Comparing crystals of space group Pmmm that contain platinum by density, maximum atomic spin moment and lattice parameter a

Each of the 6 crystals of space group Pmmm that contain platinum in this table comes with its density, maximum atomic spin moment and lattice parameter a, as calculated with PBEsol in the unnamed code.

```
crystal      density (g/cm³)  max. spin moment of an atom (μB)  a (Å)
CoCuPt2               16.217                              1.99   2.71
MnFe3Co2Pt2           12.333                              2.81   3.60
Fe3Ni8Pt              10.408                              2.87   3.54
MnFe3Ni2Pt2           12.249                              3.00   3.56
Fe3Ni5PdPt3           12.947                              3.06   3.69
MnFe3Ni5Pt3           12.555                              3.27   3.63
```

Crystals with a larger lattice parameter a tend to have a larger maximum atomic spin moment as well, though not in every case. Not every crystal fits. MnFe3Co2Pt2 has a lattice parameter a of 3.60 Å and Fe3Ni8Pt one of 3.54 Å, so the lattice parameter a of MnFe3Co2Pt2 is larger. Yet the maximum atomic spin moment of MnFe3Co2Pt2 is smaller: 2.81 μB against 2.87 μB. Fe3Ni5PdPt3 has the largest lattice parameter a in the table, at 3.69 Å, and CoCuPt2 the smallest, at 2.71 Å.